**Gap between filled and empty levels and outward shift of the neighbours of point defects in crystals that contain hafnium**

r2SCAN calculations in VASP 6.6.1 supplied the gap between filled and empty levels and outward shift of the neighbours of the 7 point defects in crystals that contain hafnium in the following table.

| crystal | crystal structure | defect | gap between filled and empty levels (eV) | mean outward shift of neighbours (Å) |
|---|---|---|---|---|
| HfSiGeSnO8 | I-4m2 | O vacancy (3-fold site), cell of 23 atoms | 1.58 | -0.36 |
| Zr3HfSi4S4 | I4mm | Si vacancy, cell of 23 atoms | 0.00 | 0.01 |
| HfSnO4 | I4_1md | Hf-on-Sn antisite, cell of 24 atoms | 3.33 | 0.00 |
| HfTiS4 | Pc | Ti-on-Hf antisite, cell of 24 atoms | 0.56 | -0.06 |
| ZrHf2TiO8 | P-42m | O vacancy (3-fold site), cell of 23 atoms | 0.49 | -0.01 |
| HfGeO4 | Cmmm | Hf-on-Ge antisite, cell of 24 atoms | 2.87 | 0.12 |
| HfPtSi | Pnma | Hf vacancy, cell of 23 atoms | 0.00 | -0.03 |

Whether the gap between filled and empty levels is high or low tells little about the outward shift of the neighbours of these crystals. A mean gap between filled and empty levels of 2.07 eV is found for the 4 crystals that contain oxygen, and of 0.19 eV for the rest.